## Point defects in crystals that contain calcium: calculated gap between filled and empty levels and maximum shift of a host atom

The table gives the gap between filled and empty levels and maximum shift of a host atom calculated for 15 point defects in crystals that contain calcium. The calculations were performed with VASP at the r2SCAN level.

```
crystal	crystal structure	defect	gap between filled and empty levels (eV)	max. shift of a host atom (Å)
CaB6	Pm-3m	B vacancy, cell of 55 atoms	0.00	0.07
CaCl2	fluorite	Cl vacancy, cell of 23 atoms	0.81	0.08
Ca3AsCl3	Pm-3m	Cl-on-As antisite, cell of 28 atoms	0.00	0.09
CaLiP	P-62m	Li vacancy, cell of 26 atoms	0.00	0.15
SrCaSi	Pnma	Si vacancy, cell of 23 atoms	0.03	0.16
CaSeO4	I4_1/a	O vacancy, cell of 23 atoms	3.65	0.21
KCaCO3F	P-6m2	O vacancy, cell of 27 atoms	3.77	0.22
CaBe2As2	P-3m1	Ca interstitial, cell of 46 atoms	0.00	0.25
CaLi2SiO4	I-42m	Ca-on-Li antisite, cell of 32 atoms	0.48	0.25
CaGe2	R-3m	Ca interstitial, cell of 25 atoms	0.00	0.30
K2CaC2O6	R-3m	O vacancy, cell of 32 atoms	3.59	0.36
Ba3CaRu2O9	P6_3/mmc	Ru vacancy, cell of 29 atoms	0.00	0.39
Ca6PtO8	Fm-3m	O interstitial, cell of 31 atoms	1.99	0.43
Ca2PbO4	Pbam	Cu interstitial, cell of 29 atoms	0.00	0.74
CaMg3H8	Immm	Mg vacancy (site 1 of 2), cell of 23 atoms	0.83	0.88
```

The largest maximum shift of a host atom in the table is found for the Mg vacancy in CaMg3H8 (0.88 Å), and the smallest for the B vacancy in CaB6 (0.07 Å). No consistent trend linking the maximum shift of a host atom to the gap between filled and empty levels can be identified from the values listed.